For 11 crystals of space group Cmm2 that contain germanium, we calculated the lattice parameter c, band gap and lattice parameter b with PBEsol, using Quantum ESPRESSO, and collect the results in the following table. Unlike the other columns, the mean atomic mass does not come from the calculations but simply from the formula.

```json
[
  {"crystal": "ZrSi2GeO8", "c (Å)": 5.82, "band gap (eV)": 2.441, "mean atomic mass (u)": 29, "b (Å)": 6.351},
  {"crystal": "ZrCo5PtGe6", "c (Å)": 7.76, "band gap (eV)": 0.000, "mean atomic mass (u)": 78, "b (Å)": 8.849},
  {"crystal": "W2SiGeO8", "c (Å)": 6.13, "band gap (eV)": 0.000, "mean atomic mass (u)": 50, "b (Å)": 6.205},
  {"crystal": "HfSi2GeO8", "c (Å)": 5.80, "band gap (eV)": 2.639, "mean atomic mass (u)": 36, "b (Å)": 6.333},
  {"crystal": "Zr2SiGeO8", "c (Å)": 6.09, "band gap (eV)": 2.540, "mean atomic mass (u)": 34, "b (Å)": 6.483},
  {"crystal": "SiGePb2O8", "c (Å)": 6.24, "band gap (eV)": 0.000, "mean atomic mass (u)": 54, "b (Å)": 6.557},
  {"crystal": "Si2GeSnO8", "c (Å)": 5.77, "band gap (eV)": 2.427, "mean atomic mass (u)": 31, "b (Å)": 6.277},
  {"crystal": "Zn3Al2Ge3N8", "c (Å)": 8.91, "band gap (eV)": 0.000, "mean atomic mass (u)": 36, "b (Å)": 6.371},
  {"crystal": "ZrCo5RuGe6", "c (Å)": 7.72, "band gap (eV)": 0.000, "mean atomic mass (u)": 71, "b (Å)": 8.903},
  {"crystal": "ZrCo5IrGe6", "c (Å)": 7.72, "band gap (eV)": 0.000, "mean atomic mass (u)": 78, "b (Å)": 8.886},
  {"crystal": "Hf2SiGeO8", "c (Å)": 6.05, "band gap (eV)": 2.760, "mean atomic mass (u)": 49, "b (Å)": 6.473}
]
```

Looking down the table, one sees that the mean atomic mass mostly follows the lattice parameter b: crystals with a larger lattice parameter b usually have a higher mean atomic mass. The trend does not hold for Zr2SiGeO8 and W2SiGeO8. Although Zr2SiGeO8 has the larger lattice parameter b of the two (6.483 Å against 6.205 Å), its mean atomic mass is lower than that of W2SiGeO8 (34 u against 50 u). Of all entries, ZrCo5RuGe6 shows the largest lattice parameter b, at 8.903 Å, while W2SiGeO8 shows the smallest lattice parameter b, at 6.205 Å.